Crystals that contain germanium: transverse speed of sound and elastic constant C12

The table below lists the transverse speed of sound and elastic constant C12 of 14 crystals that contain germanium, calculated with MACE-MPA-0 in MACE 0.3.16.

```
crystal            structure  transverse speed of sound (km/s)  C12 (GPa)
HfNbGe2O8              I-4m2                             3.493         76
MgCdGe2O6                 R3                             3.557        135
GeC              zinc blende                             4.494        131
TiNiGe                 P-62m                             3.259         97
CsGeBr3     cubic perovskite                             1.810          9
GeSnPbC                 P3m1                             1.320         54
W2Si3Ge                 P4mm                             4.124        187
ZrGeO3      cubic perovskite                             2.845         95
Sc10Si3Ge3             P-62m                             4.078         42
Fe2SiGe                P-6m2                             3.723        113
Ge3Sn3N8                 P-6                             2.925         95
LaNbSiGeO8             I-4m2                             2.712         54
GeSn             zinc blende                             1.853         43
GdGaGe                 P-6m2                             2.417         57
```

The elastic constant C12 ranges from 9 GPa for CsGeBr3 to 187 GPa for W2Si3Ge. The elastic constant C12 and the transverse speed of sound tend to increase together: crystals with a higher elastic constant C12 mostly show a higher transverse speed of sound. Compared with Sc10Si3Ge3, ZrGeO3 has the higher elastic constant C12 (95 GPa against 42 GPa) and nevertheless the lower transverse speed of sound (2.845 km/s against 4.078 km/s), contrary to the tendency.